**Computed density, density of states near the Fermi level and lattice parameter a for crystals of space group P4/mmm that contain tellurium**

Using AM05 in SIESTA 5.4.2, we calculated the density, density of states near the Fermi level and lattice parameter a of 6 crystals of space group P4/mmm that contain tellurium, and the results are collected in the table below.

```
crystal,density (g/cm³),DOS within 0.2 eV of the Fermi level (states/eV per atom),a (Å)
NaSc2HgTe4,6.34,0.321,5.9695
In2TeS,6.14,0.377,4.2079
NaSc2AgTe4,5.83,0.265,5.9450
Ga2TeS,5.74,0.346,3.9382
NaSc2CuTe4,5.68,0.273,5.8757
Al2TeS,4.20,0.346,3.9086
```

For lattice parameter a, NaSc2HgTe4 sits at the upper end of the table with 5.9695 Å and Al2TeS at the lower end with 3.9086 Å. The lattice parameter a and the density move together for most of these crystals, a larger lattice parameter a generally coming with a higher density. The trend is not without exceptions. The lattice parameter a of NaSc2AgTe4 is larger than that of In2TeS, 5.9450 Å compared with 4.2079 Å, but the density of NaSc2AgTe4 is lower: 5.83 g/cm³ against 6.14 g/cm³.